Crystals of space group P-62m and their lattice parameter a, density and band gap

We calculate the lattice parameter a, density and band gap of 9 crystals of space group P-62m with rev-vdW-DF2 in VASP 6.6.1, and the following table reports the results. The column of mean atomic masses follows from the formulas and owes nothing to the calculations.

| crystal | a (Å) | mean atomic mass (u) | density (g/cm³) | band gap (eV) |
|---|---|---|---|---|
| B6SbN5 | 4.74 | 21.39 | 3.29 | 0.00 |
| ScBN2 | 5.26 | 20.95 | 3.25 | 0.00 |
| B6P5N | 5.37 | 19.48 | 2.06 | 0.42 |
| Ga5BN6 | 5.38 | 36.96 | 4.78 | 1.72 |
| GaPN2 | 5.53 | 32.18 | 4.42 | 0.00 |
| Nb2WMo3Se6S6 | 5.70 | 73.54 | 6.25 | 0.00 |
| Mo6As5P | 5.76 | 81.77 | 8.53 | 0.00 |
| AlBP2 | 6.22 | 24.93 | 2.26 | 0.00 |
| AlBAs2 | 6.53 | 46.91 | 3.92 | 0.00 |

On the whole, the mean atomic mass grows with the lattice parameter a, although the trend admits exceptions. B6P5N and B6SbN5 depart from the trend. With a lattice parameter a of 5.37 Å, B6P5N exceeds B6SbN5 (4.74 Å), yet the mean atomic mass of B6P5N, 19.48 u, is lower than that of B6SbN5, 21.39 u.